## Distance to the site's neighbours, change in volume per atom and maximum gap near the Fermi level of point defects in crystals that contain sulfur from calculation

Here you find 7 point defects in crystals that contain sulfur with their distance to the site's neighbours, change in volume per atom and maximum gap near the Fermi level, each calculated with PBE+D3(BJ) in VASP 6.6.1.

| crystal | crystal structure | defect | mean distance to neighbours (Å) | change in volume (%) | max. gap near the Fermi level (eV) |
|---|---|---|---|---|---|
| SnS2 | P6_3mc | 6.25% Cl | 2.753 | 1.00 | 1.02 |
| MoS2 | R3m | Ta-doped, cell of 36 atoms | 2.436 | -0.14 | 0.71 |
| MoSeS | P-3m1 | As-doped, cell of 24 atoms | 2.553 | -0.94 | 0.44 |
| Mo2SeS3 | Cm | 25% Ta | 2.477 | 1.75 | 0.39 |
| TiSnS4 | P3m1 | Ta-doped, cell of 24 atoms | 2.472 | 0.13 | 0.39 |
| WMo3Se2S6 | P3m1 | 16.7% P | 2.417 | -1.11 | 0.24 |
| MoTeS | P6_3mc | Sb-doped, cell of 24 atoms | 2.819 | 3.56 | 0.21 |

As the change in volume per atom rises, the distance to the site's neighbours tends to rise too. Ta-doped TiSnS4 does not fit this tendency: its change in volume per atom is larger than that of As-doped MoSeS (0.13 % against -0.94 %), yet its distance to the site's neighbours is smaller, 2.472 Å against 2.553 Å. Sb-doped MoTeS has the largest change in volume per atom in the table, 3.56 %, and WMo3Se2S6 with 16.7% P has the smallest, -1.11 %.